Films with (010) faces and their calculated work function and density of states near the Fermi level

The table below collects the work function and density of states near the Fermi level of 7 films with (010) faces, all of which were calculated at the LDA level with VASP. The geometries entering these calculations stem from an earlier relaxation with PBEsol.

<table>
<tr><th>crystal</th><th>crystal structure</th><th>film</th><th>work function (eV)</th><th>DOS within 0.2 eV of the Fermi level (states/eV per atom)</th></tr>
<tr><td>Ni2Ge(010)</td><td>Pnma</td><td>3.8 Å</td><td>5.018</td><td>1.10</td></tr>
<tr><td>CuPtSn2(010)</td><td>Pnnm</td><td>10.5 Å</td><td>4.662</td><td>0.57</td></tr>
<tr><td>ZrTiSi4(010)</td><td>Amm2</td><td>9.0 Å</td><td>4.599</td><td>0.51</td></tr>
<tr><td>HfTiNb2C4(010)</td><td>C2/m</td><td>6.3 Å</td><td>4.157</td><td>0.50</td></tr>
<tr><td>MoCS(010)</td><td>Cmc2_1</td><td>15.1 Å</td><td>5.103</td><td>0.48</td></tr>
<tr><td>PtGe2(010)</td><td>Pnnm</td><td>12.4 Å</td><td>4.819</td><td>0.44</td></tr>
<tr><td>PdSi(010)</td><td>Pnma</td><td>6.9 Å</td><td>4.907</td><td>0.37</td></tr>
</table>

The work function spans the range from 4.157 eV for HfTiNb2C4(010) to 5.103 eV for MoCS(010). No consistent connection between the work function and the density of states near the Fermi level emerges from these data.